# The longitudinal speed of sound, minimum optical phonon frequency, Young's modulus and elastic constant C33 of crystals of space group P4/mmm

I ran LDA calculations in VASP for 18 crystals of space group P4/mmm, and the table gives the longitudinal speed of sound, minimum optical phonon frequency, Young's modulus and elastic constant C33 that came out of them.

| crystal | longitudinal speed of sound (km/s) | min. optical phonon at Γ (cm⁻¹) | Young's modulus (GPa) | C33 (GPa) |
|---|---|---|---|---|
| TlAg | 2.47 | 82 | 12.51 | 79 |
| NaInO | 4.68 | 91 | 104.01 | 260 |
| Ge2SeS | 5.19 | -112 | 128.35 | 205 |
| Ca2ZrPbO6 | 6.70 | -244 | 185.08 | 322 |
| Sr2ZrPbO6 | 6.31 | -188 | 204.99 | 314 |
| Ba2ZrPbO6 | 6.00 | -34 | 218.67 | 297 |
| NaTaSO2 | 6.88 | -150 | 228.75 | 276 |
| Al5AgWMo | 6.31 | 43 | 240.04 | 299 |
| AlCuRh2 | 6.04 | 97 | 244.87 | 313 |
| Ba3ZrHf2O9 | 6.47 | 69 | 276.18 | 371 |
| NbAlPb2O6 | 6.28 | -85 | 281.89 | 321 |
| AlCuIr2 | 5.23 | 74 | 293.84 | 374 |
| Al2CoRu | 7.14 | 186 | 305.89 | 361 |
| NbAlRu2 | 6.60 | 159 | 310.59 | 445 |
| ScInN2 | 7.53 | 152 | 318.21 | 337 |
| TiTaCo6 | 6.47 | 146 | 359.23 | 396 |
| ScAlN2 | 10.72 | 197 | 446.24 | 434 |
| IrRu | 6.35 | 159 | 620.58 | 642 |

On the whole, the Young's modulus is higher where the elastic constant C33 is higher, though not in every case. The tendency does not hold for Ca2ZrPbO6 and Al5AgWMo. The elastic constant C33 of Ca2ZrPbO6 is 322 GPa and that of Al5AgWMo is 299 GPa, but the Young's modulus of Ca2ZrPbO6, 185.08 GPa, is lower than the 240.04 GPa of Al5AgWMo.

Before reading the table, keep in mind that a negative frequency is my way of recording an imaginary one. If a structure shows an imaginary frequency, it is not stable in this form.